## Computed minimum direct gap and mean nearest-neighbour distance across films that contain indium

Here we compare minimum direct gap and mean nearest-neighbour distance for 13 films that contain indium. The values come from calculations with WC, run in SIESTA 5.4.2.

| crystal | crystal structure | film | minimum direct gap (eV) | mean nearest-neighbour distance (Å) |
|---|---|---|---|---|
| ScAlInN3(100) | – | 10 Å, Sc at the surface | 1.64 | 1.97 |
| In2O3(0001) | R-3c | 4.9 Å | 1.32 | 2.05 |
| AlGaInN3(100) | – | 10 Å, Ga at the surface | 1.10 | 1.95 |
| CuInS2(110) | I-42d | 5.9 Å | 1.05 | 2.30 |
| GaIn2P3(100) | I-4m2 | 6.1 Å | 0.86 | 2.47 |
| In3As2N(100) | Imm2 | 8.0 Å | 0.84 | 2.31 |
| InBP2(11-20) | R3m | 7.4 Å | 0.81 | 2.11 |
| In2PN(11-20) | P3m1 | 5.8 Å | 0.74 | 2.24 |
| GaInAsP(11-20) | R3m | 6.1 Å | 0.59 | 2.46 |
| In2SbAs(11-20) | R3m | 6.7 Å | 0.58 | 2.70 |
| AlInAs2(11-20) | R3m | 6.3 Å | 0.56 | 2.51 |
| AgInTe2(11-20) | R3m | 7.0 Å | 0.34 | 2.75 |
| InBi(110) | zinc blende | 9.7 Å | 0.25 | 2.92 |

In most cases, the mean nearest-neighbour distance is smaller when the minimum direct gap is larger. This is a tendency, not a law. Take GaIn2P3(100) and In2PN(11-20). GaIn2P3(100) has the larger minimum direct gap, 0.86 eV against 0.74 eV. But its mean nearest-neighbour distance is larger, 2.47 Å against 2.24 Å. Compare the two ends. InBi(110) shows the largest mean nearest-neighbour distance, 2.92 Å. AlGaInN3(100) shows the smallest mean nearest-neighbour distance, 1.95 Å.